Crystals of space group R3m: calculated minimum direct gap and effective hole mass

This section collects the minimum direct gap and effective hole mass of 9 crystals of space group R3m. Every value was obtained from GLLB-SC calculations carried out in GPAW 26.7.0. The crystal structures used here had been relaxed beforehand with PBEsol.

```
crystal    minimum direct gap (eV)  hole mass (mₑ)
NaCNO                        8.364           2.631
MgCdSeS                      3.226           0.508
ZnSiCS                       3.101           0.505
ZnCdSeS                      2.272           0.322
MgHgS2                       1.839           0.392
Rb2SI3Br3                    1.704           0.923
ZnCdTeSe                     1.478           0.219
ZnCdTe2                      1.429           0.209
AlBAs2                       0.900           0.238
```

The two ends of the range in effective hole mass are marked by NaCNO, with 2.631 mₑ, and by ZnCdTe2, with 0.209 mₑ. On the whole, the effective hole mass follows the minimum direct gap, with crystals of larger minimum direct gap mostly showing a larger effective hole mass. A counterexample is provided by ZnSiCS, whose minimum direct gap of 3.101 eV is larger than the 1.704 eV of Rb2SI3Br3, while its effective hole mass of 0.505 mₑ is smaller than that of Rb2SI3Br3, which is 0.923 mₑ.